This table gives 7 crystals that contain molybdenum with their volume per atom, density and density of states near the Fermi level, calculated in SIESTA with LDA. The mean atomic mass is fixed by the formula and is not a result of the runs. Volumes from LDA are usually slightly too small, which makes densities slightly too high.

| crystal | structure | volume per atom (Å³) | mean atomic mass (u) | density (g/cm³) | DOS within 0.2 eV of the Fermi level (states/eV per atom) |
|---|---|---|---|---|---|
| TiTaW5Mo | R3m | 15.479 | 155.50 | 16.681 | 0.53 |
| Mo6BC3 | Amm2 | 10.791 | 62.25 | 9.579 | 0.55 |
| Mn2MoSi | Heusler | 11.554 | 58.48 | 8.404 | 0.48 |
| MoC2 | P6_222 | 8.473 | 39.99 | 7.837 | 0.35 |
| MoB2 | P6/mmm | 8.528 | 39.19 | 7.630 | 0.48 |
| TaMoS4 | Cm | 17.121 | 67.52 | 6.549 | 0.45 |
| NbMoSi4 | Cmmm | 13.674 | 50.20 | 6.096 | 0.28 |

Volume per atom is largest for TaMoS4 (17.121 Å³) and smallest for MoC2 (8.473 Å³). Volume per atom tends to be larger where mean atomic mass is higher. Mo6BC3 and NbMoSi4 go against this: Mo6BC3 has the higher mean atomic mass (62.25 u against 50.20 u) but the smaller volume per atom (10.791 Å³ against 13.674 Å³).